The table lists the mean nearest-neighbour distances of 13 crystals of three elements, calculated with PBEsol in VASP 6.6.1. The column of mean atomic mass is derived from the formula alone and involves no calculation.

```
crystal,structure,mean atomic mass (u),mean nearest-neighbour distance (Å)
Fe2PtSi,F-43m,84,2.52
VCrF6,R-3,27,1.92
Al6CuIr,P-6m2,52,2.49
DyIn5Rh,P4/mmm,120,2.86
AlCoNi6,P4/mmm,55,2.45
TiNb3N2,Imm2,59,2.07
Fe3Ni5Pt4,Amm2,103,2.52
LiMgSn,P6_3/mmc,50,2.92
Sn2Pb3S5,C2/m,102,2.88
Ga2Ni2N,P4/mmm,54,2.09
CdB2H8,P4_2nm,13,1.31
AlB5O,C2/m,14,1.64
Si6Ge5Sn5,Cm,70,2.47
```

The mean nearest-neighbour distance is largest for LiMgSn (2.92 Å) and smallest for CdB2H8 (1.31 Å). A larger mean nearest-neighbour distance is, as a rule, accompanied by a higher mean atomic mass. LiMgSn and Si6Ge5Sn5 go against this tendency. The mean nearest-neighbour distance of LiMgSn is larger (2.92 Å against 2.47 Å), yet its mean atomic mass is lower: 50 u against 70 u. Al6CuIr and TiNb3N2 also break the tendency: Al6CuIr has the larger mean nearest-neighbour distance (2.49 Å against 2.07 Å), yet its mean atomic mass is lower (52 u against 59 u). Although their mean nearest-neighbour distances are close (2.92 Å for LiMgSn, 2.88 Å for Sn2Pb3S5), the mean atomic mass of LiMgSn is 50 u and that of Sn2Pb3S5 is 102 u.